**Calculated band gap, effective electron mass and effective hole mass of crystals that contain sulfur**

For 12 crystals that contain sulfur, we calculated the band gap, effective electron mass and effective hole mass with LDA, using VASP 6.6.1. The results are collected in the table below. All structures were taken from an earlier relaxation with r2SCAN. The mean atomic mass in the table is not a calculated quantity. It follows directly from the chemical formula.

| crystal | mean atomic mass (u) | band gap (eV) | electron mass (mₑ) | hole mass (mₑ) |
|---|---|---|---|---|
| HfTiSi2S8 (I-4m2) | 44.92 | 0.774 | 1.645 | 0.973 |
| Zn3SiGe2C3S3 (P31c) | 41.81 | 1.373 | 0.345 | 0.497 |
| K2Na2H4SeS3 (Cm) | 25.28 | 2.564 | 0.326 | 0.809 |
| Ga2CdS4 (Ama2) | 54.30 | 0.854 | 0.208 | 0.510 |
| GaInCdS4 (Ama2) | 60.74 | 1.066 | 0.189 | 0.561 |
| BeCdSeS (Pmm2) | 58.11 | 1.367 | 0.171 | 0.326 |
| ZnAlAsS (R3m) | 49.84 | 1.108 | 0.152 | 0.260 |
| Mg6Se5S (P-62m) | 47.73 | 2.320 | 0.144 | 0.419 |
| Zn3HgS4 (P3m1) | 65.62 | 0.664 | 0.108 | 0.350 |
| CaCu2SnSe3S (Cm) | 69.36 | 0.356 | 0.103 | 0.684 |
| Cd6SeS5 (Cm) | 76.14 | 0.738 | 0.089 | 0.275 |
| Zn3HgSe2S2 (Cm) | 77.35 | 0.300 | 0.065 | 0.154 |

- Broadly, where the effective electron mass is larger, the effective hole mass is larger too.
- Compare BeCdSeS and CaCu2SnSe3S. BeCdSeS has the larger effective electron mass, 0.171 mₑ against 0.103 mₑ, yet the effective hole mass of BeCdSeS, at 0.326 mₑ, is smaller than the 0.684 mₑ of CaCu2SnSe3S.
- Averaged over the 4 crystals that contain zinc, the effective hole mass is 0.315 mₑ. For the remaining crystals it is 0.570 mₑ.
- HfTiSi2S8 has the largest effective hole mass in the table, at 0.973 mₑ, and Zn3HgSe2S2 has the smallest effective hole mass, at 0.154 mₑ.

These results say nothing about whether every crystal here can be made. Some are known only from calculations.